Table: gap between filled and empty levels and maximum atomic spin moment for point defects in crystals that contain barium

What follows are 10 point defects in crystals that contain barium with their gap between filled and empty levels and maximum atomic spin moment. Every value comes from our own r2SCAN calculations in VASP 6.6.1. Before these calculations, all structures had been relaxed with PBEsol.

| crystal | crystal structure | defect | gap between filled and empty levels (eV) | max. spin moment of an atom (μB) |
|---|---|---|---|---|
| BaCl2 | Pnma | Cl vacancy (3-fold site), cell of 23 atoms | 0.7 | 0.02 |
| BaLiH3 | cubic perovskite | H vacancy, cell of 39 atoms | 0.4 | 0.03 |
| Ba2PCl | R-3m | 14.3% O | 0.0 | 0.08 |
| Ba2CuClO2 | R-3m | Cu vacancy, cell of 23 atoms | 0.0 | 0.15 |
| BaSrTiO4 | I4mm | Ba vacancy, cell of 34 atoms | 0.0 | 0.16 |
| BaSr2O3 | P-3m1 | Sr vacancy, cell of 23 atoms | 0.0 | 0.22 |
| BaGaBH2O3 | P6_3/m | 25% Ge | 0.8 | 0.24 |
| BaSnO3 | cubic perovskite | Tl-doped, cell of 40 atoms | 0.1 | 0.35 |
| BaSrTi2O6 | Cm | 16.7% P | 0.3 | 0.37 |
| Ba2LaNbO6 | I4/m | La vacancy, cell of 39 atoms | 0.0 | 0.48 |

The maximum atomic spin moment ranges from 0.02 μB for the Cl vacancy in BaCl2 up to 0.48 μB for the La vacancy in Ba2LaNbO6. In this table, the gap between filled and empty levels and the maximum atomic spin moment show no clear relation to each other. Averaged over the 7 crystals that contain oxygen, the maximum atomic spin moment is 0.28 μB, compared with 0.04 μB for the remaining ones.